Calculated with MS2 in VASP, the band gap and effective hole mass of 8 crystals of four elements are collected in the table below. Before these calculations, all structures were relaxed with r2SCAN+rVV10.

| crystal | structure | band gap (eV) | hole mass (mₑ) |
|---|---|---|---|
| Pb4TeSe2S | Pm | 0.397 | 0.2 |
| Sn4TeSe2S | Pm | 0.488 | 0.8 |
| GeBiSbTe4 | R3m | 0.517 | 0.1 |
| Ge4TeSe2S | Pm | 0.812 | 1.0 |
| GeSnSeS | P2_1/m | 0.893 | 0.3 |
| NbSn2BiO6 | R3 | 1.792 | 0.6 |
| GeSnPb2F8 | P4mm | 3.428 | 2.5 |
| Sr2GeSnF8 | P4mm | 3.771 | 3.6 |

Where the effective hole mass is larger, the band gap is usually larger too. The tendency does not hold for Sn4TeSe2S and GeSnSeS. Of the two, Sn4TeSe2S has the larger effective hole mass (0.8 mₑ against 0.3 mₑ), while its band gap is smaller: 0.488 eV against 0.893 eV.